**Calculated maximum atomic spin moment and formation energy of crystals that contain selenium**

For 12 crystals that contain selenium we compute the maximum atomic spin moment and formation energy with PBEsol, using VASP 6.6.1, and collect the results in the table below.

<table>
<tr><th>crystal</th><th>structure</th><th>max. spin moment of an atom (μB)</th><th>formation energy (eV/atom)</th></tr>
<tr><td>FeCuTeSe</td><td>R3m</td><td>2.544</td><td>0.02</td></tr>
<tr><td>FeSbSe3</td><td>R3c</td><td>2.672</td><td>-0.15</td></tr>
<tr><td>TaVSe5</td><td>C2/m</td><td>0.506</td><td>-0.18</td></tr>
<tr><td>Mn2Cd2Te3Se</td><td>Cm</td><td>4.258</td><td>-0.18</td></tr>
<tr><td>CrGe2SeS2</td><td>Immm</td><td>3.510</td><td>-0.25</td></tr>
<tr><td>MnIn2AgSeS3</td><td>Cm</td><td>3.849</td><td>-0.38</td></tr>
<tr><td>Ga2FeSe4</td><td>P-42m</td><td>3.165</td><td>-0.40</td></tr>
<tr><td>FeSeO4</td><td>Cmcm</td><td>1.689</td><td>-0.93</td></tr>
<tr><td>Zr2HfTiSe8</td><td>Pmm2</td><td>0.469</td><td>-0.95</td></tr>
<tr><td>Ba2TiMnSe6</td><td>P-3m1</td><td>2.679</td><td>-1.32</td></tr>
<tr><td>V2SeO2</td><td>I4/mmm</td><td>1.778</td><td>-1.57</td></tr>
<tr><td>EuSe</td><td>rock salt</td><td>6.567</td><td>-2.09</td></tr>
</table>

EuSe shows the largest maximum atomic spin moment in the table (6.567 μB), while Zr2HfTiSe8 shows the smallest (0.469 μB). In this table the maximum atomic spin moment and the formation energy show no clear relation. Consider FeSbSe3 and Ba2TiMnSe6. Their maximum atomic spin moment nearly coincides at 2.672 μB and 2.679 μB, while the formation energy takes the distinct values -0.15 eV/atom and -1.32 eV/atom.